### Effective electron mass and band gap for a set of crystals that contain silicon

This table holds 9 crystals that contain silicon. For each one it gives the effective electron mass and band gap, as calculated with LAK in VASP 6.6.1. We did not relax the structures again. They had been relaxed with PBE before.

```
crystal    structure  electron mass (mₑ)  band gap (eV)
ZnSiO3          C2/m               0.338            3.5
MgHfSi2O7         C2               0.640            5.5
SiGeO4          Pnc2               0.327            4.0
HfSiC2        P6_3mc               0.388            1.6
SnSiO4          Pmma               0.526            2.9
SnSiO4          P2_1               0.543            3.1
ZrSiC2        P6_3mc               0.270            1.2
Cd2SiSnN4         Pc               0.174            1.2
Cd4SiSnO8      F-43m               0.228            1.2
```

Crystals with a larger band gap mostly have a larger effective electron mass as well. There are exceptions. Compare SiGeO4 and SnSiO4 (Pmma): band gap 4.0 eV and 2.9 eV, effective electron mass 0.327 mₑ and 0.526 mₑ. Here the crystal with the larger band gap has the smaller effective electron mass, against the trend. The effective electron mass ranges from 0.174 mₑ for Cd2SiSnN4 to 0.640 mₑ for MgHfSi2O7. Group the crystals that contain oxygen. There are 6 of them, with a mean effective electron mass of 0.434 mₑ. The others average 0.277 mₑ.